This page collects calculated volume per atom and band gap for 6 crystals that contain barium. The calculations used HSE06 in VASP. Mean atomic masses were not calculated. They were taken from the formulas.

| crystal | structure | mean atomic mass (u) | volume per atom (Å³) | band gap (eV) |
|---|---|---|---|---|
| BaO | rock salt | 77 | 21.6 | 3.31 |
| BaS | WC type | 85 | 32.8 | 2.91 |
| BaS | rock salt | 85 | 33.3 | 3.05 |
| BaTe | rock salt | 132 | 44.1 | 2.30 |
| BaTe | CsCl type | 132 | 38.2 | 1.44 |
| BaTe | P6_3/mmc | 132 | 54.1 | 2.64 |

Crystals with a larger volume per atom mostly have a higher mean atomic mass as well. BaTe (P6_3/mmc) has the largest volume per atom here (54.1 Å³). BaO has the smallest (21.6 Å³).